**Computed substitution energy, maximum gap near the Fermi level and maximum atomic spin moment for a set of lithium-doped crystals**

The table lists the substitution energy, maximum gap near the Fermi level and maximum atomic spin moment of 7 lithium-doped crystals, all calculated with PBEsol in Quantum ESPRESSO.

```json
[
  {"crystal": "C", "crystal structure": "diamond", "defect": "Li-doped, cell of 54 atoms", "substitution energy (eV)": 8.04, "max. gap near the Fermi level (eV)": 1.992, "max. spin moment of an atom (μB)": 0.11},
  {"crystal": "MgH2O2", "crystal structure": "–", "defect": "Li-doped, sheet, cell of 35 atoms", "substitution energy (eV)": 4.29, "max. gap near the Fermi level (eV)": 3.201, "max. spin moment of an atom (μB)": 0.04},
  {"crystal": "MgScGaO4", "crystal structure": "R3m", "defect": "Li-doped, cell of 28 atoms", "substitution energy (eV)": 3.75, "max. gap near the Fermi level (eV)": 3.274, "max. spin moment of an atom (μB)": 0.12},
  {"crystal": "MgSiO3", "crystal structure": "R-3", "defect": "Li-doped, cell of 40 atoms", "substitution energy (eV)": 3.44, "max. gap near the Fermi level (eV)": 6.100, "max. spin moment of an atom (μB)": 0.07},
  {"crystal": "K4ZnAsP", "crystal structure": "R3m", "defect": "Li-doped, cell of 28 atoms", "substitution energy (eV)": 1.00, "max. gap near the Fermi level (eV)": 0.772, "max. spin moment of an atom (μB)": 0.13},
  {"crystal": "TiGeO3", "crystal structure": "–", "defect": "Li-doped, sheet, cell of 30 atoms", "substitution energy (eV)": -0.91, "max. gap near the Fermi level (eV)": 0.997, "max. spin moment of an atom (μB)": 0.10},
  {"crystal": "MnCuO2", "crystal structure": "P-1", "defect": "Li-doped, cell of 32 atoms", "substitution energy (eV)": -2.03, "max. gap near the Fermi level (eV)": 0.461, "max. spin moment of an atom (μB)": 3.03}
]
```

The largest maximum gap near the Fermi level belongs to Li-doped MgSiO3 (6.100 eV), the smallest maximum gap near the Fermi level to Li-doped MnCuO2 (0.461 eV). As a rule, though not without exceptions, a larger maximum gap near the Fermi level goes with a smaller maximum atomic spin moment in this table. Compare Li-doped MgScGaO4 with Li-doped TiGeO3: a larger maximum gap near the Fermi level for Li-doped MgScGaO4 (3.274 eV against 0.997 eV) comes with a larger maximum atomic spin moment (0.12 μB against 0.10 μB).